Point defects in crystals that contain germanium: maximum shift of a host atom, gap between filled and empty levels and outward shift of the neighbours

These are calculated values, not measured ones: maximum shift of a host atom, gap between filled and empty levels and outward shift of the neighbours for 8 point defects in crystals that contain germanium, computed with LDA using the unnamed code.

```
crystal,crystal structure,defect,max. shift of a host atom (Å),gap between filled and empty levels (eV),mean outward shift of neighbours (Å)
SiGe9,R3m,"Ge vacancy (site 6 of 9), cell of 29 atoms",0.496,0.00,-0.387
Tl4GeSnF12,P-3m1,"F vacancy (next to 1 Sn), cell of 35 atoms",0.374,0.26,-0.101
Si5GeN8,I-4,"N vacancy (next to 1 Ge and 2 Si), cell of 27 atoms",0.345,0.00,-0.093
HfSi2GeSn2N8,Pm,"N vacancy (site 5 of 8), cell of 27 atoms",0.277,0.00,-0.098
ZnCu2GeSe4,I-4,"Ge vacancy, cell of 31 atoms",0.190,0.00,-0.177
Si7Ge8Sn,F-43m,"Ge-on-Si antisite (site 1 of 2), cell of 32 atoms",0.038,0.27,0.037
SiGe3,C2/m,"Si-on-Ge antisite (site 1 of 3), cell of 32 atoms",0.038,0.30,-0.038
Si2Ge,Cm,"Ge-on-Si antisite (site 2 of 8), cell of 24 atoms",0.033,0.36,0.028
```

The maximum shift of a host atom and the gap between filled and empty levels tend to move in opposite directions in this table. An exception to this is the F vacancy in Tl4GeSnF12 compared with the Ge vacancy in ZnCu2GeSe4. Its maximum shift of a host atom is larger (0.374 Å against 0.190 Å), and still its gap between filled and empty levels (0.26 eV) is larger than that of the Ge vacancy in ZnCu2GeSe4 (0.00 eV).